# Computed lattice parameter a, elastic constant C11 and elastic constant C13 across crystals of space group R3m that contain gold

We ran SevenNet-l3i5 calculations in SevenNet 0.13.0 for 7 crystals of space group R3m that contain gold, and the table shows the resulting lattice parameter a, elastic constant C11 and elastic constant C13.

| crystal | a (Å) | C11 (GPa) | C13 (GPa) |
|---|---|---|---|
| InNiAg2Au | 3.03 | 112 | 103.5 |
| AlAgAu | 3.04 | 108 | 100.3 |
| CaZrAu2Sn2 | 4.67 | 105 | 51.8 |
| InAg2AuPd | 3.08 | 100 | 89.7 |
| Al2Cd4AuIr | 4.42 | 96 | 45.0 |
| InAg3Au | 3.06 | 86 | 65.5 |
| Li4Mg2GaAu | 4.60 | 63 | 25.7 |

Among the crystals in the table, CaZrAu2Sn2 has the largest lattice parameter a at 4.67 Å, and InNiAg2Au has the smallest at 3.03 Å. There is a general trend in the table for the lattice parameter a to be smaller where the elastic constant C13 is higher.

An example that goes the other way: the elastic constant C13 of CaZrAu2Sn2 (51.8 GPa) is higher than that of Al2Cd4AuIr (45.0 GPa), and still CaZrAu2Sn2 has a larger lattice parameter a, 4.67 Å compared with 4.42 Å. Averaged over the 4 crystals that contain silver, the lattice parameter a is 3.05 Å. For the remaining crystals it is 4.56 Å.